Calculations with r2SCAN+SOC in the unnamed plane-wave code supplied the work function and density of states near the Fermi level shown for the 13 films that contain carbon in this table. The geometries are taken from an earlier relaxation carried out with PBEsol.

```
crystal             crystal structure                     film  work function (eV)  DOS within 0.2 eV of the Fermi level (states/eV per atom)
Ta2CN(100)                       Imm2                    6.0 Å               4.478                                                       0.56
Zr3C2N(10-10)                  P6_322                    9.7 Å               3.350                                                       0.37
ZrTa2Si3C6(11-20)                   –  10 Å, Zr at the surface               2.920                                                       0.28
Zr3Hf2C5(110)                       –   8 Å, Hf at the surface               3.717                                                       0.41
Zr2CN(110)                     P4/mmm                    9.2 Å               2.854                                                       0.18
WSiC2(11-20)                   P6_3mc                    7.7 Å               4.659                                                       0.41
Ta7Si2C5(11-20)                     –  11 Å, Si at the surface               4.856                                                       0.67
ZrWC2(11-20)                    P-6m2                    6.2 Å               3.787                                                       0.52
TaC(11-20)                          –   11 Å, C at the surface               4.127                                                       0.52
Ta10Si2C3S5(11-20)                  –   8 Å, Si at the surface               4.589                                                       0.49
ZrHf2C3(10-10)                  P-3m1                   11.3 Å               3.859                                                       0.45
Hf2CN(10-10)                    P-3m1                   11.0 Å               3.445                                                       0.45
Mo6C5(110)                       C2/m                   13.2 Å               3.930                                                       0.40
```

No crystal here exceeds Ta7Si2C5(11-20) in work function, and none falls below Zr2CN(110), whose value of 2.854 eV compares with 4.856 eV for Ta7Si2C5(11-20). As a rule, though with exceptions, a crystal whose work function is larger also has a higher density of states near the Fermi level. Among the crystals that break the pattern are WSiC2(11-20) and ZrWC2(11-20), where a larger work function for WSiC2(11-20) (4.659 eV against 3.787 eV) goes with a lower density of states near the Fermi level (0.41 states/eV per atom against 0.52 states/eV per atom).